### The band gaps of crystals that contain zirconium, as calculated

The table below gives the band gaps of 11 crystals that contain zirconium, as calculated with mBJ in VASP 6.6.1. The crystal structures had been relaxed with LDA before these calculations were made. Unlike the other columns, the mean atomic mass follows from the formula and not from the calculations. These results say nothing about whether each crystal can be made, and some of the crystals exist only on paper.

```
crystal,structure,mean atomic mass (u),band gap (eV)
Li2ZrMoO6,R-3,29.7,2.8
ZrTiO4,Cmmm,33.8,3.0
ZrO2,P4_2/nmc,41.1,5.1
Zr2HfTiO8,Pmm2,44.7,3.7
ZrHfTiO6,P3m1,46.0,3.2
ZrWO5,Cc,50.7,2.9
ZrS2,P4_2/nmc,51.8,1.3
ZrHf2TiS8,P-42m,62.7,1.2
ZrTiPb2O6,I4mm,64.9,2.9
ZrTiPb2O6,R3m,64.9,3.2
ZrSnPb2O6,P4/mmm,72.0,3.5
```

Of all crystals listed, ZrO2 has the largest band gap, at 5.1 eV, and ZrHf2TiS8 the smallest, at 1.2 eV. No clear tendency is found when the mean atomic mass is compared with the band gap in this set.